Collected here are 10 crystals of four elements together with their minimum direct gap, mean nearest-neighbour distance and effective hole mass, as calculated in GPAW with PBEsol.

| crystal | structure | minimum direct gap (eV) | mean nearest-neighbour distance (Å) | hole mass (mₑ) |
|---|---|---|---|---|
| K3NaTe2O6 | P-3 | 3.819 | 2.1380 | 1.93 |
| Li6HS2I | C2 | 3.624 | 2.2047 | 1.13 |
| LuY2ScO6 | P-6m2 | 3.224 | 2.1272 | 1.06 |
| BaLaBiCl8 | C2 | 3.123 | 2.8563 | 1.66 |
| TlHClF | Ima2 | 2.643 | 1.6974 | 0.96 |
| ScAlInN3 | Imm2 | 2.087 | 2.1257 | 0.52 |
| Hf2SiGeO8 | P2/m | 1.655 | 1.8968 | 1.71 |
| ZnAlSbTe | R3m | 1.116 | 2.6231 | 0.19 |
| TiCdSb2S6 | R3 | 0.887 | 2.4796 | 0.59 |
| K3Na3Cu6As4 | Cm | 0.730 | 2.6796 | 0.50 |

Among these crystals, TlHClF has the smallest mean nearest-neighbour distance, 1.6974 Å, and BaLaBiCl8 the largest, 2.8563 Å. Knowing the effective hole mass of one of these crystals tells us little about its mean nearest-neighbour distance. The calculations treat all candidates alike, but they do not show whether each can be made, and some of these crystals are purely hypothetical.